### Band gaps across crystals of space group P-4m2

For 10 crystals of space group P-4m2 we have calculated the band gaps with G0W0@PBE, using VASP, and the results are collected in the following table. The starting point for these calculations was a set of structures already relaxed with LDA. The column for the mean atomic mass requires no calculation, as it is given by the formula of each crystal.

```
crystal	band gap (eV)	mean atomic mass (u)
ZrHf2TiO8	4.0	52
LaTaO4	3.1	64
In2AsP	0.8	84
MgZnO2	3.9	30
AlBP2	1.3	25
ZrHfO4	5.9	56
ScNbO4	3.0	34
ScTaO4	3.8	48
Si3Ge	0.8	39
Ti2Pt2SiGe	1.3	98
```

Splitting the table into the 6 crystals that contain oxygen and those that do not, we find mean values of the band gap of 4.0 eV and 1.1 eV respectively. Comparing the band gap with the mean atomic mass, we find no clear pattern connecting the two for these crystals.